## Computed values of band gaps for crystals of three elements

My calculations with PBEsol in GPAW gave the band gaps of the 9 crystals of three elements shown in the table. Before these calculations, I had relaxed the crystal structures with r2SCAN. The column with the mean atomic mass only depends on the formula, so it is not a calculated result.

| crystal | structure | band gap (eV) | mean atomic mass (u) |
|---|---|---|---|
| LiMgP | half-Heusler | 1.54 | 20.7 |
| ZnCN2 | R-3m | 2.03 | 26.4 |
| Ti2AlC | P6_3/mmc | 0.00 | 33.7 |
| K5NaS3 | P-62m | 1.40 | 35.0 |
| NbGaCl6 | R-3 | 1.14 | 46.9 |
| SrCu2O2 | I4_1/amd | 1.81 | 49.3 |
| Cs2PbCl6 | Fm-3m | 1.39 | 76.2 |
| AlIn2As3 | Imm2 | 0.27 | 80.2 |
| Sr2I2O | Cmmm | 2.41 | 89.0 |

Of all the crystals in the table, Sr2I2O has the largest band gap (2.41 eV) and Ti2AlC the smallest (0.00 eV). Comparing the mean atomic mass with the band gap, I did not see a consistent pattern in these crystals. The band gaps in this report come from PBEsol, which usually gives smaller values than measurements do.